# Fermi velocity and lattice parameter a of crystals with the Heusler structure that contain tin

The values in the following table, the Fermi velocity and lattice parameter a of 15 crystals with the Heusler structure that contain tin, were obtained from r2SCAN calculations in the unnamed plane-wave code. Only the mean atomic mass is not a calculated result. It is obtained from the formula.

| crystal | mean atomic mass (u) | mean Fermi velocity (×10⁵ m/s) | a (Å) |
|---|---|---|---|
| LiNi2Sn | 61 | 5.5 | 5.94 |
| LiCo2Sn | 61 | 4.7 | 5.88 |
| MgNi2Sn | 65 | 6.7 | 6.11 |
| TiCo2Sn | 71 | 4.5 | 6.06 |
| MnNi2Sn | 73 | 5.7 | 6.02 |
| Ni2CuSn | 75 | 6.6 | 5.92 |
| LiPd2Sn | 85 | 9.3 | 6.29 |
| Ni2PdSn | 86 | 6.2 | 6.04 |
| Ni2AgSn | 86 | 6.7 | 6.12 |
| FeRu2Sn | 94 | 4.6 | 6.18 |
| NiPd2Sn | 98 | 6.2 | 6.22 |
| Ni2AuSn | 108 | 7.2 | 6.13 |
| AgPd2Sn | 110 | 10.0 | 6.44 |
| TaRu2Sn | 125 | 2.1 | 6.35 |
| AuPd2Sn | 132 | 10.0 | 6.46 |

Among these crystals, LiCo2Sn has the smallest lattice parameter a, 5.88 Å, and AuPd2Sn the largest, 6.46 Å. On the whole, the lattice parameter a is larger where the mean atomic mass is higher, although the rule is not strict. Not every pair fits, however. Compared with MgNi2Sn, Ni2CuSn has the higher mean atomic mass, 75 u against 65 u, and still its lattice parameter a of 5.92 Å is smaller than the 6.11 Å of MgNi2Sn. Along the series Ni2CuSn 5.92 Å, Ni2AgSn 6.12 Å, Ni2AuSn 6.13 Å, in which a single element moves down its group, the lattice parameter a rises at each step.